**Formation energies across crystals of space group Pm that contain arsenic**

We calculate the formation energies of 14 crystals of space group Pm that contain arsenic with PBEsol, running VASP, and collect the results in this table. The mean atomic mass does not come from the calculations. It follows directly from the formula.

| crystal | mean atomic mass (u) | formation energy (eV/atom) |
|---|---|---|
| NbMo3As4 | 85.1 | −0.381 |
| Sc3AlGa4As8 | 65.0 | −0.446 |
| Al4AsPN2 | 30.2 | −0.622 |
| Al4Ga4As5P3 | 53.4 | −0.400 |
| AlGa2InBi2As2 | 106.1 | −0.072 |
| Al3Ga4InSbAs7 | 70.1 | −0.284 |
| Al3Ga4InAs8 | 67.1 | −0.333 |
| Ga2In6As7N | 85.4 | −0.105 |
| Ga5Sb2AsP2 | 72.9 | −0.210 |
| Al3Ga4InSb6As2 | 84.7 | −0.145 |
| GaIn3AsN3 | 66.4 | 0.030 |
| AlGa3BiAs3 | 83.7 | −0.185 |
| Ga10SbAs2P7 | 59.3 | −0.324 |
| Sc3B5As4P4 | 38.3 | −0.336 |

Al4AsPN2 shows the lowest formation energy (−0.622 eV/atom), while GaIn3AsN3 shows the highest (0.030 eV/atom). Crystals with a higher mean atomic mass mostly have a higher formation energy as well.

The tendency does not hold for NbMo3As4 and GaIn3AsN3. Although NbMo3As4 has a higher mean atomic mass (85.1 u, against 66.4 u for GaIn3AsN3), its formation energy of −0.381 eV/atom is lower than the 0.030 eV/atom of GaIn3AsN3. Averaged over the 11 crystals that contain gallium, the formation energy comes to −0.225 eV/atom. The other crystals give a mean of −0.446 eV/atom.